Below are 15 crystals of space group P4/mmm with their net spin moment per atom and lattice parameter a. The values come from vdW-DF-C09 calculations in SIESTA.

```
crystal     net moment per atom (μB)   a (Å)
CoPt                           1.088  2.6605
BaFeCO2                        0.327  4.0993
Fe2CoRh                        2.127  2.8882
CoMo3                          0.389  4.2442
ZnNiPt2                        0.097  3.8912
TiNbPb2O6                      0.000  3.9977
FePbCO2                        0.316  3.9629
Ba2RuPbO6                      0.263  4.1908
SrFeCO2                        0.337  3.9944
Ba2ZrRuO6                      0.032  4.0874
CoCu3                          0.333  4.1716
CaFeCO2                        0.312  3.9044
CrCdO2                         0.799  3.8713
Fe3Co                          2.249  3.9888
La3TiAl2O9                     0.045  3.8363
```

Across this table, the net spin moment per atom gives no clear guide to the lattice parameter a.